**Calculated distance to the site's neighbours, change in volume per atom and density of states near the Fermi level of point defects in crystals that contain antimony**

PBE calculations in VASP gave the distance to the site's neighbours, change in volume per atom and density of states near the Fermi level listed here for 10 point defects in crystals that contain antimony.

<table>
<tr><th>crystal</th><th>crystal structure</th><th>defect</th><th>mean distance to neighbours (Å)</th><th>change in volume (%)</th><th>DOS within 0.4 eV of the Fermi level (states/eV per atom)</th></tr>
<tr><td>GaInSbAs</td><td>R3m</td><td>12.5% Te</td><td>2.882</td><td>2.4</td><td>0.112</td></tr>
<tr><td>Ga3Sb2As</td><td>P3m1</td><td>Mg-doped, cell of 24 atoms</td><td>2.707</td><td>0.8</td><td>0.141</td></tr>
<tr><td>AlInSbP</td><td>R3m</td><td>Te-doped, cell of 28 atoms</td><td>2.833</td><td>0.7</td><td>0.151</td></tr>
<tr><td>Sb</td><td>R-3m</td><td>In-doped, cell of 32 atoms</td><td>2.975</td><td>−0.9</td><td>0.252</td></tr>
<tr><td>ZnGeSb2</td><td>P-4m2</td><td>In-doped, cell of 32 atoms</td><td>3.086</td><td>1.3</td><td>0.418</td></tr>
<tr><td>GaSb</td><td>I-4m2</td><td>12.5% Sn</td><td>3.089</td><td>2.8</td><td>0.432</td></tr>
<tr><td>Hf2CuSb3</td><td>P-4m2</td><td>Mg-doped, cell of 24 atoms</td><td>2.973</td><td>1.6</td><td>0.524</td></tr>
<tr><td>Hf5Sb4</td><td>P6_3/mcm</td><td>Zr-doped, cell of 36 atoms</td><td>3.250</td><td>0.1</td><td>0.581</td></tr>
<tr><td>TiCuSb</td><td>P6_3/mmc</td><td>Hf-doped, cell of 36 atoms</td><td>3.003</td><td>0.8</td><td>0.951</td></tr>
<tr><td>Hf3Sb</td><td>P6_3/mmc</td><td>Bi-doped, cell of 24 atoms</td><td>3.175</td><td>0.8</td><td>1.006</td></tr>
</table>

The largest distance to the site's neighbours belongs to Zr-doped Hf5Sb4 (3.250 Å), the smallest to Mg-doped Ga3Sb2As (2.707 Å). The density of states near the Fermi level mostly rises with the distance to the site's neighbours: a larger distance to the site's neighbours tends to come with a higher density of states near the Fermi level. The trend fails for In-doped ZnGeSb2 against Mg-doped Hf2CuSb3. With the larger distance to the site's neighbours (3.086 Å against 2.973 Å), In-doped ZnGeSb2 has the lower density of states near the Fermi level (0.418 states/eV per atom against 0.524 states/eV per atom). The 3 crystals that contain hafnium average 3.133 Å in distance to the site's neighbours, the others 2.939 Å.